Table of lattice parameter b and formation energy for crystals of space group F222

The table below lists the lattice parameter b and formation energy of 9 crystals of space group F222, all calculated with LDA in GPAW.

| crystal | b (Å) | formation energy (eV/atom) |
|---|---|---|
| Al3Cd5 | 8.42 | 0.10 |
| Zn5Al3 | 7.76 | 0.03 |
| TiWSi4 | 8.16 | −0.52 |
| TaNbSi4 | 8.33 | −0.57 |
| HfTaSi4 | 8.37 | −0.58 |
| TiMoSi4 | 8.14 | −0.60 |
| TiVSi4 | 8.00 | −0.60 |
| TiTaSi4 | 8.21 | −0.61 |
| TiNbSi4 | 8.20 | −0.65 |

The largest lattice parameter b belongs to Al3Cd5 (8.42 Å). The smallest lattice parameter b belongs to Zn5Al3 (7.76 Å). In this table the formation energy and the lattice parameter b are not related in any clear way. The series TiVSi4 8.00 Å, TiNbSi4 8.20 Å, TiTaSi4 8.21 Å swaps one element for the next one down its group, and each step raises the lattice parameter b.